## Maximum zone-centre phonon frequency without LO shift, Poisson's ratio and longitudinal speed of sound for a set of crystals that contain indium

This table gives the maximum zone-centre phonon frequency without LO shift, Poisson's ratio and longitudinal speed of sound for 18 crystals that contain indium. The values come from calculations with PET-OMAD-S, done in UPET.

```
crystal,"max. phonon at Γ, no LO shift (cm⁻¹)",Poisson's ratio,longitudinal speed of sound (km/s)
InAuSn (Amm2),143,0.445,2.8
Nb8In (I4/mmm),197,0.417,4.5
In2Ag2Te3S (C2),278,0.357,3.3
GaIn3AsN3 (Amm2),525,0.332,5.0
ScGa3In2N6 (P3m1),682,0.312,6.3
Y2AlInN4 (P2/m),622,0.297,6.8
Ga2In2SbP3 (Amm2),323,0.293,4.5
AlGaInAs3 (Imm2),353,0.287,4.5
InP (zinc blende),295,0.286,4.7
Ga2InSb3 (P3m1),207,0.281,3.7
Ga5InAs4N2 (Pm),513,0.276,5.0
YScIn2N4 (Pm),608,0.269,6.6
InBN2 (P-4m2),890,0.266,7.6
Sc2AlInN4 (C2/m),648,0.255,8.1
Sc4GaInN6 (C2/m),621,0.251,8.1
Sc3AlInN5 (Cm),645,0.237,8.4
Sc3In2N5 (I4/mmm),605,0.234,7.5
Li3In2 (R-3m),357,0.232,3.7
```

Of all crystals in the table, InBN2 has the highest maximum zone-centre phonon frequency without LO shift, at 890 cm⁻¹. The lowest maximum zone-centre phonon frequency without LO shift belongs to InAuSn, at 143 cm⁻¹. The table shows a link between the two properties. A higher maximum zone-centre phonon frequency without LO shift mostly comes with a higher longitudinal speed of sound. The tendency fails for ScGa3In2N6 and Sc4GaInN6. Of the two, ScGa3In2N6 has the higher maximum zone-centre phonon frequency without LO shift, with 682 cm⁻¹ against 621 cm⁻¹. But the longitudinal speed of sound of ScGa3In2N6 is lower: 6.3 km/s against 8.1 km/s.